Calculated substitution energy, distance to the site's neighbours and change in volume per atom are given for 9 aluminium-doped crystals. The calculations were done with SevenNet-0+D3(BJ) in SevenNet 0.13.0.

| crystal | crystal structure | defect | substitution energy (eV) | mean distance to neighbours (Å) | change in volume (%) |
|---|---|---|---|---|---|
| HfSeS | P3m1 | Al-doped, cell of 24 atoms | 2.06 | 2.521 | -0.89 |
| ZnCdTe2 | P3m1 | Al-doped, cell of 36 atoms | 0.04 | 2.663 | 0.20 |
| SnSeS | Cm | Al-doped, cell of 24 atoms | -0.93 | 2.503 | -2.03 |
| Zn5CdTe5S | P3m1 | Al-doped, cell of 48 atoms | -0.35 | 2.627 | -0.73 |
| CdCl2 | R-3m | Al-doped, cell of 36 atoms | -1.54 | 2.360 | -0.96 |
| MgZnCl4 | P-4m2 | Al-doped, cell of 24 atoms | 0.68 | 2.169 | -1.00 |
| ZrSnS4 | P3m1 | Al-doped, cell of 24 atoms | -1.09 | 2.461 | -1.55 |
| ZrHfS4 | P-3m1 | Al-doped, cell of 24 atoms | 2.24 | 2.449 | -0.68 |
| HfSiC2 | P3m1 | Al-doped, cell of 32 atoms | 1.17 | 2.028 | 0.89 |

For these crystals, the distance to the site's neighbours cannot be told from the substitution energy. No clear relation is found. Of these crystals, 5 contain sulfur. Their mean distance to the site's neighbours is 2.512 Å. For the others, it is 2.305 Å. At the top of the range in distance to the site's neighbours stands Al-doped ZnCdTe2, with 2.663 Å. At the bottom stands Al-doped HfSiC2, with 2.028 Å. All defects are taken as neutral, and their energies refer to atoms exchanged with the pure elements.